## Formation energy and band gap across a set of crystals that contain cadmium

The table lists 12 crystals that contain cadmium together with their formation energy and band gap, as calculated with PBEsol in the unnamed code.

| crystal | structure | formation energy (eV/atom) | band gap (eV) |
|---|---|---|---|
| Na6CdCl8 | Fm-3m | −1.719 | 4.148 |
| La2MnCdO6 | R-3 | −2.537 | 1.853 |
| MgCd2Te3 | P3m1 | −0.529 | 1.046 |
| AlGaIn2Cd2O8 | R3m | −1.740 | 0.847 |
| Cd4TeS3 | R-3m | −0.459 | 0.000 |
| Ti3CdN | Pm-3m | −0.928 | 0.000 |
| CdGeAsP | R3m | 0.097 | 0.000 |
| SrCd2O3 | Cmmm | −1.450 | 0.000 |
| CdPbAs2 | I-42d | 0.072 | 0.000 |
| Cd8Cu3Pt | Pm-3m | 0.060 | 0.000 |
| CdGeSbP | R3m | 0.205 | 0.000 |
| Cd6Hg2Se5S3 | R3m | −0.386 | 0.000 |

On the whole, the band gap goes down as the formation energy goes up, although some crystals may not fit the trend. Compare MgCd2Te3 with SrCd2O3. The formation energy is higher for MgCd2Te3 (−0.529 eV/atom against −1.450 eV/atom), but the band gap of MgCd2Te3 is larger (1.046 eV against 0.000 eV).

None of the other crystals reaches the formation energy of CdGeSbP, which is 0.205 eV/atom, and none goes below that of La2MnCdO6, which is −2.537 eV/atom. The mean formation energy is −1.909 eV/atom among the 3 crystals that contain oxygen and −0.399 eV/atom among those that don't.

These calculations don't settle whether each crystal can be made. A few of them exist only on paper so far.